### Surface energy and band gap of films with (110) faces that contain oxygen, calculated values

This brief covers 6 films with (110) faces that contain oxygen. Their surface energy and band gap, as listed in the table, were calculated with PBE in GPAW with local orbitals.

| crystal | crystal structure | film | surface energy (J/m²) | band gap (eV) |
|---|---|---|---|---|
| ZnO(110) | rock salt | 7.7 Å | 1.6 | 0.00 |
| SiO2(110) | I-4 | 6.3 Å | 1.6 | 3.88 |
| SiGeO4(110) | I4_1md | 4.4 Å | 0.9 | 3.02 |
| ScPO4(110) | I4_1/amd | 9.4 Å | 0.8 | 3.92 |
| Pb2ClOF(110) | Cmme | 5.3 Å | 0.4 | 3.01 |
| AgIO4(110) | I-42m | 3.7 Å | 0.3 | 1.27 |

Comparing surface energy with band gap across the table reveals no clear trend. The band gap ranges from 0.00 eV for ZnO(110) to 3.92 eV for ScPO4(110).